I have now computed formation energy and volume per atom for 8 crystals that contain nitrogen with LDA, running VASP, and the results are collected in the following table.

| crystal | formation energy (eV/atom) | volume per atom (Å³) |
|---|---|---|
| AlGaIn4P3N3 (P3m1) | −0.2209 | 18.0 |
| Ga2B3P3N2 (Cm) | −0.3070 | 11.8 |
| ZrGe5N8 (R-3m) | −0.4585 | 10.4 |
| Al3B3P2N4 (Cm) | −0.6540 | 11.8 |
| HfMoN2 (P-6m2) | −1.2891 | 10.4 |
| ScAlGaN3 (Imm2) | −1.3599 | 9.5 |
| HfTi2CN2 (P3m1) | −1.7704 | 10.1 |
| HfTiTaN3 (P3m1) | −1.9015 | 10.2 |

Broadly, a crystal with a higher formation energy also has a larger volume per atom in these results. The trend fails for ScAlGaN3 and HfTiTaN3. ScAlGaN3 leads in formation energy, −1.3599 eV/atom to −1.9015 eV/atom, and yet its volume per atom of 9.5 Å³ is smaller than the 10.2 Å³ of HfTiTaN3. Among the crystals that contain hafnium, 3 in all, the formation energy averages −1.6537 eV/atom, against −0.6001 eV/atom for the others. AlGaIn4P3N3 comes out with the highest formation energy in the table, −0.2209 eV/atom, while the lowest formation energy, −1.9015 eV/atom, belongs to HfTiTaN3.